The following table gives the substitution energy, change in volume per atom and distance to the site's neighbours for 17 point defects in crystals that contain gallium. Every entry is the result of a MACE-MPA-0 calculation performed with MACE.

| crystal | crystal structure | defect | substitution energy (eV) | change in volume (%) | mean distance to neighbours (Å) |
|---|---|---|---|---|---|
| Al2Ga2SiO8 | Cm | Hg-doped, cell of 26 atoms | 8.614 | 11.2 | 2.309 |
| Al3GaO6 | Cm | Pb-doped, cell of 30 atoms | 6.526 | 6.0 | 2.253 |
| AlGa2N3 | P3m1 | S-doped, cell of 24 atoms | 1.941 | 6.0 | 2.264 |
| Sc2GaN3 | P-3m1 | In-doped, cell of 24 atoms | 4.560 | 1.0 | 2.293 |
| LiGaS2 | I-42d | Br-doped, cell of 32 atoms | 0.153 | 0.6 | 2.625 |
| GaIn3As2P2 | P-4m2 | Ge-doped, cell of 32 atoms | 1.140 | 0.5 | 2.557 |
| Al4GaAs4P | R3m | Ge-doped, cell of 40 atoms | 1.172 | 0.3 | 2.462 |
| GaInSbP | R3m | Cd-doped, cell of 28 atoms | -0.145 | 0.3 | 2.753 |
| Ga6PN5 | P3m1 | C-doped, cell of 36 atoms | 2.240 | 0.2 | 1.969 |
| BaLaGaO4 | P2_12_12_1 | Ge-doped, cell of 28 atoms | 0.538 | 0.0 | 1.786 |
| Al2Ga3P5 | R3m | S-doped, cell of 30 atoms | -0.261 | -0.1 | 2.470 |
| Al2Ga2AsN3 | P3m1 | Fe-doped, cell of 32 atoms | 1.785 | -0.1 | 2.070 |
| Al2GaP3 | Cm | Ge-doped, cell of 24 atoms | 1.540 | -0.2 | 2.400 |
| ZnGa2Se4 | I-4 | Al-doped, +3% biaxial strain in the (001) plane, cell of 35 atoms | -0.323 | -0.3 | 2.464 |
| GaIn2P3 | P3m1 | Cd-doped, cell of 24 atoms | 0.334 | -0.4 | 2.572 |
| Ga2Mo2C | P6_3/mmc | Si-doped, cell of 40 atoms | -0.105 | -0.4 | 2.821 |
| Ta2GaC | P6_3/mmc | V-doped, cell of 32 atoms | 0.031 | -1.1 | 2.103 |

A larger change in volume per atom goes, in most cases, with a higher substitution energy. Consider Br-doped LiGaS2 and Fe-doped Al2Ga2AsN3. The change in volume per atom is 0.6 % for Br-doped LiGaS2 and -0.1 % for Fe-doped Al2Ga2AsN3, so Br-doped LiGaS2 has the larger change in volume per atom. Its substitution energy, however, is lower: 0.153 eV, as against 1.785 eV. Likewise, Cd-doped GaInSbP has a larger change in volume per atom than Ge-doped Al2GaP3, at 0.3 % against -0.2 %, while its substitution energy of -0.145 eV is nonetheless lower than the value of 1.540 eV for Ge-doped Al2GaP3. Among the crystals that contain oxygen, of which there are 3, the substitution energy averages 5.226 eV, while among the rest it averages 1.004 eV.

The defect energies here assume that any atom added or removed is exchanged with its pure element. The defects themselves are neutral.